In the unnamed code, with HSE06, the densities of states near the Fermi level were calculated for 11 crystals that contain vanadium, and the table reports the results. All calculations start from structures previously relaxed with r2SCAN. Mean atomic masses in the table follow directly from the formulas and are not results of the calculations.

| crystal | mean atomic mass (u) | DOS within 0.2 eV of the Fermi level (states/eV per atom) |
|---|---|---|
| V3Pd (Pm-3n) | 64.81 | 1.16 |
| V8Pt (I4/mmm) | 66.96 | 0.73 |
| V3Pd2 (I4/mmm) | 73.13 | 0.61 |
| V5Si (Cmmm) | 47.13 | 0.51 |
| V2SnC (P6_3/mmc) | 58.15 | 0.44 |
| TiVGe (I4/mmm) | 57.15 | 0.43 |
| TiV2Si6 (C222) | 35.36 | 0.24 |
| TiV2C2 (R-3m) | 34.75 | 0.24 |
| Nb3VN4 (Pmm2) | 48.21 | 0.15 |
| VP2 (C2/m) | 37.63 | 0.06 |
| NbVN2 (Pmm2) | 42.97 | 0.05 |

At 1.16 states/eV per atom, the density of states near the Fermi level of V3Pd is the highest in the set. That of NbVN2, 0.05 states/eV per atom, is the lowest. In general, a higher density of states near the Fermi level goes with a higher mean atomic mass in this table. With a density of states near the Fermi level of 0.24 states/eV per atom, TiV2C2 exceeds NbVN2 (0.05 states/eV per atom) in this respect, yet the mean atomic mass of TiV2C2, 34.75 u, is lower than that of NbVN2, 42.97 u.